### Computed maximum gap near the Fermi level, change in volume per atom and distance to the site's neighbours for a set of point defects in crystals that contain selenium

The table lists the maximum gap near the Fermi level, change in volume per atom and distance to the site's neighbours of 12 point defects in crystals that contain selenium, calculated with LDA in GPAW 26.7.0.

| crystal | crystal structure | defect | max. gap near the Fermi level (eV) | change in volume (%) | mean distance to neighbours (Å) |
|---|---|---|---|---|---|
| Bi2SeO2 | I4/mmm | 20% Te | 0.34 | 1.9 | 3.5196 |
| PbSe | rock salt | 25% I | 0.30 | 6.8 | 3.1510 |
| Mg3SeS2 | P-3m1 | Te-doped, cell of 24 atoms | 1.31 | 2.5 | 2.7588 |
| CdSe | zinc blende | Te-doped, cell of 32 atoms | 0.39 | 1.2 | 2.7327 |
| Zn4CdSe2S3 | R3m | Br-doped, cell of 30 atoms | 1.19 | 2.4 | 2.6025 |
| Mg3HgSe2S2 | P3m1 | 25% As | 0.26 | 0.0 | 2.5934 |
| MgSe | zinc blende | 12.5% Al | 2.07 | 0.2 | 2.4776 |
| Cd2TeSe | P-4m2 | P-doped, cell of 32 atoms | 0.38 | -2.2 | 2.4521 |
| Ga4Se3S | P3m1 | 6.25% Si | 0.63 | -0.7 | 2.3710 |
| Zn2SeS | P3m1 | 12.5% P | 1.50 | 0.0 | 2.2699 |
| Zn8SeS7 | P3m1 | P-doped, cell of 48 atoms | 1.61 | 0.0 | 2.2622 |
| AlCuSe2 | I-42d | Be-doped, cell of 32 atoms | 1.17 | -1.8 | 2.2277 |

The largest distance to the site's neighbours in the table is found for Bi2SeO2 with 20% Te (3.5196 Å), the smallest for Be-doped AlCuSe2 (2.2277 Å). In general, a larger distance to the site's neighbours goes with a larger change in volume per atom in this table, although the relation does not hold for every pair. An exception to this tendency is P-doped Cd2TeSe: its distance to the site's neighbours is larger than that of P-doped Zn8SeS7 (2.4521 Å against 2.2622 Å), yet its change in volume per atom is smaller (-2.2 % against 0.0 %). Likewise, a larger distance to the site's neighbours is obtained for Bi2SeO2 with 20% Te than for Te-doped Mg3SeS2 (3.5196 Å against 2.7588 Å), while the change in volume per atom of Bi2SeO2 with 20% Te, at 1.9 %, is smaller than the 2.5 % computed for Te-doped Mg3SeS2.